Calculations with PET-OMAD-S in UPET 0.3.1 provided the volumes per atom of 9 crystals that contain hafnium, which are presented in the following table. Unlike the other columns, the mean atomic mass is not a result of the calculations but is obtained from the formula of each crystal. These calculations do not indicate whether each crystal can be produced. Some of the crystals considered exist only on paper.

| crystal | volume per atom (Å³) | mean atomic mass (u) |
|---|---|---|
| HfSiGeN4 (I2_12_12_1) | 11.03 | 48 |
| MgHf2CdO6 (Pmn2_1) | 11.71 | 59 |
| ZrHfO4 (Pban) | 10.98 | 56 |
| HfTiSiC (Pmn2_1) | 13.14 | 67 |
| Hf3P2S3 (P-62m) | 18.73 | 87 |
| BaSrZrHfO6 (F-43m) | 14.20 | 59 |
| HfNb4N5 (I4/mmm) | 10.73 | 62 |
| ZrHfSi4 (Pmma) | 16.10 | 64 |
| BaHfH6 (R-3m) | 8.80 | 40 |

A positive relation between volume per atom and mean atomic mass is apparent. Crystals whose volume per atom is larger generally have a higher mean atomic mass, though not in every case. HfSiGeN4 and HfNb4N5 go against this tendency. HfSiGeN4 has the larger volume per atom of the two (11.03 Å³ against 10.73 Å³). Yet its mean atomic mass is lower: 48 u against 62 u.